### Computed band gap and ionisation energy for films that contain tellurium

The table lists the band gap and ionisation energy of 7 films that contain tellurium, all calculated with rSCAN in GPAW 26.7.0. Before these calculations, all structures were relaxed with PBE.

\begin{tabular}{lrrrr}
\hline
crystal & crystal structure & film & band gap (eV) & ionisation energy (eV) \\
\hline
Cd2TeS(11-20) & R3m & 6.7 Å & 1.805 & 5.84 \\
ZnCd3Te2Se2(010) & Cm & 11.1 Å & 1.631 & 5.75 \\
BeTe(11-20) & wurtzite & 14.0 Å & 2.487 & 5.57 \\
ZnTe(110) & zinc blende & 10.9 Å & 2.051 & 5.52 \\
GaCuTe2(11-20) & R-3m & 4.0 Å & 1.486 & 5.42 \\
Te5Se(100) & P2 & 11.6 Å & 0.449 & 5.27 \\
Ge2TeS(010) & Cm & 4.0 Å & 1.222 & 5.27 \\
\hline
\end{tabular}

Among these crystals, BeTe(11-20) has the largest band gap, at 2.487 eV, while Te5Se(100) has the smallest, at 0.449 eV. Crystals with a larger band gap mostly have a higher ionisation energy as well. An exception is BeTe(11-20) against Cd2TeS(11-20): BeTe(11-20) has the larger band gap of the two (2.487 eV against 1.805 eV), yet its ionisation energy of 5.57 eV is lower than that of Cd2TeS(11-20) (5.84 eV).